The table lists 10 elemental crystals with their volume per atom and density. I calculated all values with SevenNet-0 in SevenNet.

```
crystal	structure	volume per atom (Å³)	density (g/cm³)
Fe	fcc	10.666	8.694
Cr	bcc	11.629	7.425
Ru	bcc	13.764	12.193
Ag	I4/mmm	18.093	9.900
Cd	fcc	22.658	8.238
In	bcc	27.840	6.848
Sn	I4_1/amd	28.808	6.843
La	P6_3/mmc	37.084	6.220
Na	hcp	37.527	1.017
Ca	fcc	42.165	1.578
```

Of all entries, Ca shows the largest volume per atom, 42.165 Å³. At the other end is Fe, with 10.666 Å³. The volume per atom and the density tend to move in opposite directions in this table. I note an exception in Ru and Fe. The volume per atom is 13.764 Å³ for Ru and 10.666 Å³ for Fe, and the density is 12.193 g/cm³ and 8.694 g/cm³, so the density of Ru is higher. Why is Ru denser than Fe when its volume per atom is larger? Its mean atomic mass is 101 u, against 56 u for Fe, and that higher mass is enough to outweigh the larger volume. The tendency also fails for Ag and Cr. I get 18.093 Å³ and 11.629 Å³ for the volume per atom, so Ag has the larger volume per atom, but I get 9.900 g/cm³ and 7.425 g/cm³ for the density, so its density is higher. The mean atomic mass explains the result. For Ag it is 108 u, for Cr 52 u, and this heavier mass outweighs the larger volume per atom of Ag, making Ag the denser of the two. With volumes per atom of 37.084 Å³ and 37.527 Å³, La and Na are almost alike. Their densities, 6.220 g/cm³ and 1.017 g/cm³, are not.